Computed minimum direct gaps of crystals of space group Pna2_1

VASP was used to compute the minimum direct gaps of 7 crystals of space group Pna2_1 with r2SCAN. The table collects the results. These calculations start from structures that were already relaxed with PBE. No calculation went into the mean atomic mass. The formula determines it.

```
crystal	mean atomic mass (u)	minimum direct gap (eV)
MgSiSb2	73.98	1.26
GaInN2	53.14	0.84
InAlN2	42.45	1.94
RbAlO2	36.11	4.44
ZnSiN2	30.37	3.99
MgSiN2	20.10	5.01
SiO2	20.03	6.27
```

The minimum direct gap ranges from 0.84 eV for GaInN2 up to 6.27 eV for SiO2. There is a clear trend. A higher mean atomic mass tends to come with a smaller minimum direct gap. A few crystals may break it. MgSiSb2 and GaInN2 go against the trend. The mean atomic mass is 73.98 u for MgSiSb2 and 53.14 u for GaInN2. But the minimum direct gap is 1.26 eV for MgSiSb2 and 0.84 eV for GaInN2, so it is larger for MgSiSb2. On average, the minimum direct gap is 4.13 eV for the 4 crystals that contain silicon, and 2.41 eV for the others.